**Crystals that contain nitrogen: minimum optical phonon frequency, volume per atom and density**

We have now calculated the minimum optical phonon frequency, volume per atom and density for 12 crystals that contain nitrogen, using PBE in the unnamed code, and the results are collected in the table. We did not calculate the mean atomic mass. It is simply worked out from the formula.

| crystal | structure | mean atomic mass (u) | min. optical phonon at Γ (cm⁻¹) | volume per atom (Å³) | density (g/cm³) |
|---|---|---|---|---|---|
| Ba6GaN5 | P6_3/mcm | 80.31 | 24 | 25.16 | 5.30 |
| Ga3Sb2N | Imm2 | 77.78 | 50 | 22.55 | 5.73 |
| AlSbAsN | P3m1 | 59.42 | -130 | 21.21 | 4.65 |
| Hf2Pb2N3F3 | Pmmm | 87.04 | -196 | 15.20 | 9.51 |
| GaIn3N4 | Cm | 58.78 | 87 | 14.93 | 6.54 |
| Ti2N2O | I4/mmm | 27.95 | 205 | 14.29 | 3.25 |
| Zr3Ge3N8 | R3 | 43.12 | 55 | 13.78 | 5.20 |
| Zr3Sn3N8 | Imm2 | 52.99 | 65 | 13.77 | 6.39 |
| SiGeSnN4 | P2_1/m | 39.35 | 88 | 13.33 | 4.90 |
| Ge3N4 | P31c | 39.13 | 112 | 12.81 | 5.07 |
| Ta2WN3 | P-62m | 97.96 | 144 | 11.36 | 14.32 |
| TaWMoN3 | R3 | 83.79 | 154 | 10.48 | 13.28 |

As a rough rule here, the larger the volume per atom, the lower the minimum optical phonon frequency. Compare Ti2N2O with SiGeSnN4. The volume per atom is larger for Ti2N2O (14.29 Å³ against 13.33 Å³), but the minimum optical phonon frequency of Ti2N2O is higher (205 cm⁻¹ against 88 cm⁻¹). Likewise, Ba6GaN5 has a larger volume per atom than Hf2Pb2N3F3 (25.16 Å³ and 15.20 Å³), while its minimum optical phonon frequency is higher, with 24 cm⁻¹ for Ba6GaN5 and -196 cm⁻¹ for Hf2Pb2N3F3. Hf2Pb2N3F3 and GaIn3N4 have almost the same volume per atom (15.20 Å³ and 14.93 Å³), but their minimum optical phonon frequency differs clearly, -196 cm⁻¹ against 87 cm⁻¹. Where the table gives a negative frequency, the frequency is really imaginary, so that structure is not stable in the form shown.